**Calculated maximum zone-centre phonon frequency without LO shift, elastic constant C11 and elastic constant C33 of crystals of space group P-6m2**

For each of 17 crystals of space group P-6m2, the table gives the maximum zone-centre phonon frequency without LO shift, elastic constant C11 and elastic constant C33 as calculated with PBEsol in VASP.

| crystal | max. phonon at Γ, no LO shift (cm⁻¹) | C11 (GPa) | C33 (GPa) |
|---|---|---|---|
| Tl3IBr2 | 109 | 21.57 | 36 |
| K3IBr2 | 154 | 19.79 | 31 |
| KSn2AsBr2 | 161 | 41.95 | 62 |
| LaPtSb | 190 | 180.76 | 103 |
| TiCo6Mo | 317 | 460.72 | 522 |
| MgCuSe2 | 321 | 85.17 | 139 |
| AlGaIn2Se6 | 353 | 85.72 | 120 |
| TiTaSi2 | 416 | 202.75 | 349 |
| AlGaIn2S6 | 443 | 117.00 | 152 |
| W2MoN3 | 501 | 671.31 | 730 |
| LaScIn2O6 | 599 | 189.44 | 186 |
| Ta2MoN3 | 601 | 643.30 | 758 |
| Mg5HgO6 | 620 | 155.92 | 159 |
| Zr2HfNbN4 | 661 | 526.60 | 555 |
| NbAlWC | 672 | 361.51 | 340 |
| AlGaIn2O6 | 717 | 289.07 | 298 |
| ZrWC2 | 744 | 550.36 | 621 |

On the whole, a higher elastic constant C33 goes with a higher elastic constant C11. One departure from the tendency involves MgCuSe2 and LaPtSb. Although MgCuSe2 has the higher elastic constant C33 of the two, at 139 GPa against 103 GPa, its elastic constant C11 of 85.17 GPa is lower than the 180.76 GPa of LaPtSb. The 3 crystals that contain nitrogen have a mean elastic constant C11 of 613.74 GPa, against 197.27 GPa for the rest. The calculations do not indicate whether all the crystals can be prepared, and some have so far existed only on paper.